Computed maximum atomic spin moment and density of states near the Fermi level across films with (010) faces

We report here the maximum atomic spin moment and density of states near the Fermi level of 13 films with (010) faces. Each value comes from a PBEsol calculation run in SIESTA.

```
crystal,crystal structure,film,max. spin moment of an atom (μB),DOS within 0.2 eV of the Fermi level (states/eV per atom)
Zr4CrN5(010),Immm,9.0 Å,3.114,0.310
FeB4(010),Pnnm,7.9 Å,0.495,0.331
VGeO4(010),Cmmm,9.7 Å,1.143,0.359
Zr2Ti2CrN5(010),Immm,8.7 Å,3.133,0.362
CrPbO4(010),Cmmm,10.1 Å,2.070,0.457
Hf2V2SO7(010),–,"13 Å, S at the surface",1.248,0.531
Hf2V2SeO7(010),–,"13 Å, Se at the surface",1.343,0.557
Mn2GaB(010),Pmn2_1,12.9 Å,2.842,0.611
MnCoP(010),Pnma,5.1 Å,3.185,0.659
Fe3NiSi2(010),Amm2,7.8 Å,2.190,0.689
MnW(010),Cmmm,10.7 Å,1.837,1.033
Ni2Pd(010),Immm,8.8 Å,0.827,1.686
Ni2Pt(010),P2_1/m,5.3 Å,0.862,1.914
```

The density of states near the Fermi level does not follow the maximum atomic spin moment in any evident way for this set of crystals. Averaged over the 3 crystals that contain nickel, the density of states near the Fermi level is 1.430 states/eV per atom. For the remaining crystals the average is 0.521 states/eV per atom. The density of states near the Fermi level ranges from 0.310 states/eV per atom for Zr4CrN5(010) to 1.914 states/eV per atom for Ni2Pt(010).